### Calculated net spin moment per atom, volume per atom and formation energy of crystals that contain gadolinium

Calculated with PBE+U in VASP 6.6.1, the net spin moment per atom, volume per atom and formation energy of 7 crystals that contain gadolinium are collected in the table below. No calculation is behind the mean atomic mass. It is fixed by the formula.

```
crystal,structure,mean atomic mass (u),net moment per atom (μB),volume per atom (Å³),formation energy (eV/atom)
Gd3Sc8Ru4,Fm-3m,82,1.5,21.6,-0.29
GdRe6Sn6,P6/mmm,153,0.5,19.2,0.24
Gd3Ga4Cu4,Cm,91,0.0,19.2,-0.37
GdCo12Cu,Fm-3c,66,0.8,12.6,-0.01
GdNb3O9,C2/m,45,0.5,12.2,-3.22
La2Gd2Ni3O10,I4/mmm,55,1.1,12.0,-2.62
Gd2Ni2RuB6,Cmmm,54,1.3,11.1,-0.49
```

Mean atomic mass and formation energy tend to rise together here, with some exceptions. Compare Gd3Ga4Cu4 with GdCo12Cu. The mean atomic mass of Gd3Ga4Cu4 is higher (91 u against 66 u), yet its formation energy (-0.37 eV/atom) is lower than that of GdCo12Cu (-0.01 eV/atom).